## Crystals of two elements: elastic constant C12 and net spin moment per atom

Using r2SCAN in VASP 6.6.1, I worked out the elastic constant C12 and net spin moment per atom for 8 crystals of two elements, and these calculated values make up the table below.

```
crystal             C12 (GPa)  net moment per atom (μB)
Fe3Pt (Cu3Au type)     211.88                      2.32
FeCo3 (Cu3Au type)     184.56                      2.03
FeCo (CsCl type)       144.81                      2.41
Co4N (Pm-3m)           132.08                      1.35
Fe3As (Cu3Au type)     130.64                      2.14
MnO2 (Fd-3m)            80.63                      1.00
VCl (rock salt)         22.72                      1.94
MnIn2 (P4/mmm)           2.42                      1.13
```

On the whole, crystals with a higher elastic constant C12 also have a larger net spin moment per atom, although the pattern is not perfect. Fe3Pt and FeCo are a case where the tendency fails, since Fe3Pt has the higher elastic constant C12 (211.88 GPa compared with 144.81 GPa) but a net spin moment per atom that is smaller (2.32 μB compared with 2.41 μB). Looking at the elastic constant C12, the two ends of the range are Fe3Pt at 211.88 GPa and MnIn2 at 2.42 GPa.